Gathered in the table are 11 crystals that contain tantalum, together with their elastic constant C12, Poisson's ratio and Young's modulus as calculated with LAMMPS 22 Jul 2025 using EAM.

```json
[
  {"crystal": "TaW6Mo (R-3m)", "C12 (GPa)": 194.79, "Poisson's ratio": 0.2896, "Young's modulus (GPa)": 362},
  {"crystal": "TaW7 (Pm-3)", "C12 (GPa)": 152.38, "Poisson's ratio": 0.2896, "Young's modulus (GPa)": 351},
  {"crystal": "TaFe2 (cubic Laves)", "C12 (GPa)": 167.17, "Poisson's ratio": 0.3174, "Young's modulus (GPa)": 246},
  {"crystal": "Ta3WMo2 (P4/mmm)", "C12 (GPa)": 174.84, "Poisson's ratio": 0.3203, "Young's modulus (GPa)": 243},
  {"crystal": "Ta3Mo (P4/mmm)", "C12 (GPa)": 130.61, "Poisson's ratio": 0.3346, "Young's modulus (GPa)": 203},
  {"crystal": "Ta8Pt (I4/mmm)", "C12 (GPa)": 163.19, "Poisson's ratio": 0.3501, "Young's modulus (GPa)": 172},
  {"crystal": "TaCo6Mo (P4/mmm)", "C12 (GPa)": 170.61, "Poisson's ratio": 0.3661, "Young's modulus (GPa)": 150},
  {"crystal": "Ta2CoW (Heusler)", "C12 (GPa)": 152.57, "Poisson's ratio": 0.3560, "Young's modulus (GPa)": 146},
  {"crystal": "Ta2Ni (I4/mcm)", "C12 (GPa)": 181.90, "Poisson's ratio": 0.3606, "Young's modulus (GPa)": 138},
  {"crystal": "TiTaCu (P4/nmm)", "C12 (GPa)": 93.77, "Poisson's ratio": 0.3333, "Young's modulus (GPa)": 107},
  {"crystal": "TiTaCu2 (Heusler)", "C12 (GPa)": 136.42, "Poisson's ratio": 0.3830, "Young's modulus (GPa)": 98}
]
```

The data suggest that the Poisson's ratio is generally lower in crystals whose Young's modulus is higher. One departure from the trend concerns TaCo6Mo and TiTaCu. Although the Young's modulus of TaCo6Mo is higher, at 150 GPa compared with 107 GPa, its Poisson's ratio is higher, 0.3661 against 0.3333. The Young's modulus spans the range from 98 GPa for TiTaCu2 to 362 GPa for TaW6Mo.